Table of maximum zone-centre phonon frequency without LO shift and Debye temperature for crystals with the spinel structure

For 8 crystals with the spinel structure, the table gives the maximum zone-centre phonon frequency without LO shift and Debye temperature as calculated with SevenNet-l3i5 in SevenNet 0.13.0.

\begin{tabular}{lrr}
\hline
crystal & max. phonon at Γ, no LO shift (cm⁻¹) & elastic Debye temperature (K) \\
\hline
ZnIn2O4 & 556.6 & 420 \\
MnGa2O4 & 660.0 & 454 \\
ZnAl2O4 & 746.8 & 720 \\
Al2CuSe4 & 288.6 & 251 \\
ZnGa2O4 & 646.5 & 523 \\
Ti2FeS4 & 410.9 & 252 \\
Sc2ZnO4 & 582.0 & 575 \\
Mn2SiO4 & 772.5 & 479 \\
\hline
\end{tabular}

The table shows a tendency for maximum zone-centre phonon frequency without LO shift and Debye temperature to rise together. One departure is seen for MnGa2O4, whose maximum zone-centre phonon frequency without LO shift of 660.0 cm⁻¹ is higher than the 582.0 cm⁻¹ of Sc2ZnO4, while its Debye temperature of 454 K is lower than the 575 K of Sc2ZnO4. Each step down the group in ZnAl2O4 746.8 cm⁻¹, ZnGa2O4 646.5 cm⁻¹, ZnIn2O4 556.6 cm⁻¹ brings a drop in the maximum zone-centre phonon frequency without LO shift. For maximum zone-centre phonon frequency without LO shift, the values run between 288.6 cm⁻¹ for Al2CuSe4 and 772.5 cm⁻¹ for Mn2SiO4.